Minimum direct gap and ionisation energy of films with (001) faces

The table lists the minimum direct gap and ionisation energy of 13 films with (001) faces. All values were calculated with PBE0@PBE in GPAW. The structures used here come from an earlier relaxation with PBE.

| crystal | crystal structure | film | minimum direct gap (eV) | ionisation energy (eV) |
|---|---|---|---|---|
| MgF2(001) | rutile | 10.8 Å | 8.95 | 10.14 |
| SiO2(001) | P4_12_12 | 8.8 Å | 6.30 | 9.92 |
| GeO2(001) | Pbcn | 4.8 Å | 5.49 | 9.50 |
| YNbO4(001) | P2/c | 5.3 Å | 6.71 | 8.87 |
| SrMoO4(001) | I4_1/a | 12.2 Å | 6.21 | 8.78 |
| NbInO4(001) | P2/c | 7.8 Å | 5.03 | 8.20 |
| KF(001) | rock salt | 5.4 Å | 7.66 | 8.13 |
| K3BrCl2(001) | Immm | 20.7 Å | 6.20 | 7.06 |
| SnS2(001) | Fd-3m | 13.2 Å | 2.41 | 7.03 |
| TlCl(001) | rock salt | 16.3 Å | 4.27 | 6.52 |
| NaLuO2(001) | I4_1/amd | 5.0 Å | 5.09 | 6.32 |
| CdSe2(001) | Pa-3 | 13.5 Å | 2.32 | 5.85 |
| PbSe(001) | rock salt | 15.5 Å | 1.78 | 5.17 |

MgF2(001) has the highest ionisation energy, with 10.14 eV. PbSe(001) has the lowest, with 5.17 eV. Crystals with a higher ionisation energy mostly have a larger minimum direct gap as well. Compare GeO2(001) with KF(001). GeO2(001) has an ionisation energy of 9.50 eV, KF(001) one of 8.13 eV. Still, GeO2(001) has a smaller minimum direct gap, with 5.49 eV against 7.66 eV.